Results for single layers, density of states near the Fermi level and work function

Below are the density of states near the Fermi level and work function for 12 single layers, calculated with MS2 as implemented in GPAW 26.7.0. The geometries used here come from an earlier relaxation with PBEsol.

| crystal | DOS within 0.2 eV of the Fermi level (states/eV per atom) | work function (eV) |
|---|---|---|
| NiO | 0.5 | 4.438 |
| ReMoS4 | 0.5 | 4.585 |
| Mo2GeO2 | 0.9 | 4.656 |
| CuO | 0.4 | 4.671 |
| HfNbTe4 | 0.5 | 4.677 |
| FeS | 0.5 | 4.866 |
| ZrHfTe2Se2 | 0.2 | 4.918 |
| HfNbSe4 | 0.4 | 5.116 |
| Ta2GeO2 | 0.6 | 5.126 |
| ZrSnTe4 | 0.3 | 5.285 |
| HfNbS4 | 0.4 | 5.474 |
| CuBr2 | 1.1 | 6.000 |

Comparing the work function with the density of states near the Fermi level row by row, no consistent pattern shows up. Mo2GeO2 and CuO are close in work function (4.656 eV compared with 4.671 eV) while their density of states near the Fermi level values, 0.9 states/eV per atom and 0.4 states/eV per atom, are well apart.